**Surface energy and mean nearest-neighbour distance of films with (100) faces**

The table below lists the surface energy and mean nearest-neighbour distance of 12 films with (100) faces, calculated with PET-MAD-S 1.6 in UPET 0.3.1.

```
crystal          crystal structure    film  surface energy (J/m²)  mean nearest-neighbour distance (Å)
PdRuSiGe(100)                 P2_1  14.4 Å                    1.5                                 2.46
WMo6(100)                     C2/m   9.0 Å                    3.1                                 2.56
WSiGe(100)                  P4/nmm   9.8 Å                    2.4                                 2.57
LaRhO3(100)                   Pnma  11.4 Å                    1.5                                 2.09
Ca2MgZnPd(100)                Imm2   8.7 Å                    0.8                                 2.73
CoSbS(100)                  Pmn2_1   7.2 Å                    1.1                                 2.23
Sc3AlIn2N6(100)               C2/m  14.3 Å                    2.2                                 2.15
ZrTiN(100)                    Cmmm  10.4 Å                    2.2                                 2.13
Cu2Pt(100)                    C2/m  15.8 Å                    2.0                                 2.55
RhW(100)                      Pmma   6.6 Å                    2.9                                 2.66
AlGa2Sb3(100)                 Imm2   4.3 Å                    0.5                                 2.61
Hf3Ti2N5(100)                 C2/m  13.6 Å                    2.8                                 2.12
```

The highest surface energy here is that of WMo6(100), 3.1 J/m², and the lowest is found for AlGa2Sb3(100), 0.5 J/m². The mean nearest-neighbour distance and the surface energy do not appear to be related in any clear way for these crystals. Of the crystals in the table, 3 contain tungsten. Their mean surface energy is 2.8 J/m², whereas that of the rest is 1.6 J/m². Compare WMo6(100) and Cu2Pt(100). Their mean nearest-neighbour distances are close, 2.56 Å and 2.55 Å, yet their surface energies are not: 3.1 J/m² for WMo6(100) against 2.0 J/m² for Cu2Pt(100).